We calculated the density of states near the Fermi level and net spin moment per atom of 10 crystals that contain iron using LDA as implemented in VASP, and the results are collected in the following table. All calculations were carried out on structures that had been relaxed beforehand using PBE.

| crystal | structure | DOS within 0.2 eV of the Fermi level (states/eV per atom) | net moment per atom (μB) |
|---|---|---|---|
| FeO | NiAs type | 0.87 | 0.000 |
| La2ScFeO6 | P4/mmm | 0.43 | 0.223 |
| FeCoB2 | I-4m2 | 0.61 | 0.382 |
| FeB | Pnma | 0.83 | 0.549 |
| MnFeGe2 | P2_1 | 0.88 | 0.740 |
| FeCO3 | R-3c | 1.11 | 0.800 |
| Fe3Si | Fm-3m | 0.97 | 1.154 |
| FeNi3 | Cu3Au type | 0.85 | 1.158 |
| Fe2CoPt | Immm | 1.09 | 1.897 |
| Mn3Fe2Ni5 | P4/mmm | 1.04 | 1.950 |

In general, a larger net spin moment per atom goes along with a higher density of states near the Fermi level in this set. This trend does not hold for every pair, however. Of FeCoB2 and FeO, FeCoB2 has the larger net spin moment per atom (0.382 μB against 0.000 μB), yet its density of states near the Fermi level (0.61 states/eV per atom) is lower than that of FeO (0.87 states/eV per atom). The net spin moment per atom ranges from 0.000 μB for FeO to 1.950 μB for Mn3Fe2Ni5. The 3 crystals that contain oxygen have a mean net spin moment per atom of 0.341 μB, while the remaining ones average 1.119 μB.